The table lists the calculated work function and maximum atomic spin moment of 12 films that contain gold. All values were obtained with PBE in SIESTA 5.4.2. Prior to these calculations, all structures had been relaxed with PBEsol.

```
crystal,crystal structure,film,work function (eV),max. spin moment of an atom (μB)
NiAuPd2(110),–,"8 Å, Au at the surface",5.1,0.839
MnAu2(110),I4/mmm,11.8 Å,4.5,4.134
Ni6AuPd(110),–,"8 Å, Au at the surface",5.1,0.733
Mn2AuIr(110),P4/mmm,4.0 Å,4.4,4.177
Ni2Ag2Au(100),–,"8 Å, Au at the surface",4.7,0.408
TiAg2Au(110),P4/mmm,7.1 Å,4.3,1.197
Co3Au(111),Cu3Au type,6.3 Å,4.8,1.750
Mn2NiAuSb2(11-20),R3m,6.4 Å,4.3,4.232
Ni3Au2(10-11),R-3m,9.4 Å,4.9,0.780
MnAlAu2(110),Heusler,8.9 Å,4.5,4.276
Ni3AuPd(100),–,"7 Å, Au at the surface",4.9,0.769
Mn3AuPd2(010),Cmmm,18.1 Å,4.1,4.285
```

The maximum atomic spin moments and work functions in the table are broadly anticorrelated: crystals with a larger maximum atomic spin moment mostly show a smaller work function. This trend is not followed by NiAuPd2(110) and Ni2Ag2Au(100). For NiAuPd2(110), the maximum atomic spin moment is 0.839 μB and the work function is 5.1 eV, while for Ni2Ag2Au(100) they are 0.408 μB and 4.7 eV. Thus the maximum atomic spin moment of NiAuPd2(110) is larger, but its work function is larger. An additional case in which the trend is not obeyed is given by MnAlAu2(110) and TiAg2Au(110). Of the two, the larger maximum atomic spin moment is found for MnAlAu2(110), at 4.276 μB versus 1.197 μB, while the work function of MnAlAu2(110) is larger, at 4.5 eV versus 4.3 eV. Among the crystals in the table, 5 contain manganese. Their mean maximum atomic spin moment is 4.221 μB, while that of the others is 0.925 μB. With 4.285 μB, Mn3AuPd2(010) has the largest maximum atomic spin moment of all crystals in the table, whereas the maximum atomic spin moment of Ni2Ag2Au(100) is smallest, at 0.408 μB.